Tabulated maximum atomic spin moment and maximum gap near the Fermi level for point defects in crystals that contain oxygen

For 12 point defects in crystals that contain oxygen, the maximum atomic spin moment and maximum gap near the Fermi level were calculated with BLYP in SIESTA, and the results are collected in the following table. All calculations were performed on structures that had been relaxed with r2SCAN beforehand.

| crystal | crystal structure | defect | max. spin moment of an atom (μB) | max. gap near the Fermi level (eV) |
|---|---|---|---|---|
| Fe2Se3O9 | P6_3/m | O interstitial, cell of 29 atoms | 3.9 | 0.23 |
| SrHfFe2O6 | R3 | Sr vacancy, cell of 39 atoms | 3.7 | 0.43 |
| NaFeO2 | P4_12_12 | Ni-doped, cell of 32 atoms | 3.5 | 0.82 |
| La2O3 | P-3m1 | Si-doped, cell of 30 atoms | 1.0 | 1.16 |
| HfSn3O8 | C222 | 4.17% N | 0.9 | 1.25 |
| Ba2SrWO6 | R-3 | Ba vacancy, cell of 29 atoms | 0.5 | 2.89 |
| Na2NiO2 | Immm | Ga-doped, cell of 35 atoms | 0.4 | 0.38 |
| CdSiSnO5 | C2/c | In-doped, cell of 32 atoms | 0.2 | 1.63 |
| TiO2 | rutile | 6.25% Br | 0.2 | 2.10 |
| SiGeN2O | Cc | 16.7% Ga | 0.2 | 3.66 |
| ZrHfGe2O8 | I-4 | 25% Ga | 0.1 | 3.94 |
| AgReO4 | I4_1/a | Ag vacancy, cell of 47 atoms | 0.1 | 2.28 |

In general, a larger maximum atomic spin moment is accompanied by a smaller maximum gap near the Fermi level, although the relation is not strict. An exception is provided by Si-doped La2O3 and Ga-doped Na2NiO2. The maximum atomic spin moment is larger for Si-doped La2O3, at 1.0 μB compared with 0.4 μB, yet the maximum gap near the Fermi level of Si-doped La2O3 is larger, at 1.16 eV compared with 0.38 eV. The 3 crystals that contain iron have a mean maximum gap near the Fermi level of 0.49 eV, while the mean for the remaining crystals is 2.14 eV. Among the crystals listed, ZrHfGe2O8 with 25% Ga has the largest maximum gap near the Fermi level, at 3.94 eV, whereas the smallest maximum gap near the Fermi level, 0.23 eV, belongs to the O interstitial in Fe2Se3O9.